### Sheets that contain selenium compared by ionisation energy, minimum direct gap and layer spacing

The following 11 sheets that contain selenium were calculated with LDA, using VASP. For each crystal the table shows the ionisation energy, minimum direct gap and layer spacing.

```
crystal                            form  ionisation energy (eV)  minimum direct gap (eV)  layer spacing (Å)
SnSe2                          3 layers                     6.0                    0.847               5.88
ZrSeS                          4 layers                     5.9                    1.062               5.79
GaSe            turned 180°, Se over Se                     5.8                    1.838               8.55
Bi2Se3                         2 layers                     5.8                    0.434               9.34
InSe                           3 layers                     5.7                    0.879               8.25
GaInSe2                        2 layers                     5.6                    1.204               8.17
HfSe2                          3 layers                     5.5                    1.227               5.99
PtSe2              parallel, Se over Pt                     5.4                    1.057               5.55
WSe2      turned 180°, Se over a hollow                     5.3                    1.728               6.57
MoSe2           turned 180°, Se over Mo                     5.3                    1.578               6.37
Sb2TeSe2        turned 180°, Se over Te                     5.2                    0.444               9.59
```

Sorting the table by ionisation energy does not bring the layer spacing into any recognizable order. Looking at the layer spacing column, the largest value is 9.59 Å for Sb2TeSe2 and the smallest is 5.55 Å for PtSe2.